Sheets that contain hydrogen and their electron affinity, ionisation energy and minimum direct gap

The table lists 6 sheets that contain hydrogen. For each crystal it gives the electron affinity, ionisation energy and minimum direct gap. All values were calculated with HSE06@PBE in GPAW 26.7.0. The crystal structures were relaxed beforehand with r2SCAN+D3(BJ).

| crystal | form | electron affinity (eV) | ionisation energy (eV) | minimum direct gap (eV) |
|---|---|---|---|---|
| CaH2O2 | 3 layers | 0.849 | 6.21 | 5.366 |
| AlHO2 | 4 layers | 0.916 | 6.99 | 6.071 |
| LiHO | single layer | 0.946 | 6.56 | 5.618 |
| ZnH2O2 | 4 layers | 1.112 | 5.34 | 4.309 |
| CdH2O2 | 2 layers | 1.989 | 5.63 | 3.664 |
| SiH | 2 layers | 2.678 | 5.52 | 3.027 |

The ionisation energy mostly grows with the minimum direct gap. A few crystals may break this pattern. Compare ZnH2O2 with CdH2O2. The minimum direct gap is larger for ZnH2O2, at 4.309 eV against 3.664 eV. The ionisation energy of ZnH2O2, 5.34 eV, is nevertheless lower than that of CdH2O2, 5.63 eV. The highest ionisation energy belongs to AlHO2, with 6.99 eV. The lowest belongs to ZnH2O2, with 5.34 eV.